The table below covers 9 crystals that contain carbon and gives the volume per atom, minimum direct gap and density of each. vdW-DF2 calculations in VASP supply every value.

\begin{tabular}{lrrrr}
\hline
crystal & structure & volume per atom (Å³) & minimum direct gap (eV) & density (g/cm³) \\
\hline
SiC2N4 & Pn-3m & 21.380 & 3.676 & 1.2 \\
CSO & R3m & 21.598 & 4.670 & 1.5 \\
CO2 & Pa-3 & 14.425 & 6.438 & 1.7 \\
SeCO & R3m & 24.436 & 3.832 & 2.4 \\
Se2C & Pa-3 & 33.160 & 2.409 & 2.8 \\
TiSiC2 & P-4m2 & 12.369 & 0.494 & 3.4 \\
Si7GeC8 & F-43m & 11.086 & 2.001 & 3.4 \\
Si7SnC8 & F-43m & 11.593 & 1.896 & 3.7 \\
Si7PbC8 & F-43m & 11.840 & 1.911 & 4.4 \\
\hline
\end{tabular}

The minimum direct gap ranges from 0.494 eV for TiSiC2 to 6.438 eV for CO2. The data show a tendency for the density to fall as the minimum direct gap rises, so crystals with a larger minimum direct gap mostly show a lower density. The tendency does not hold for CO2 and SiC2N4. Although CO2 has a larger minimum direct gap (6.438 eV, against 3.676 eV for SiC2N4), its density of 1.7 g/cm³ is higher than the 1.2 g/cm³ of SiC2N4.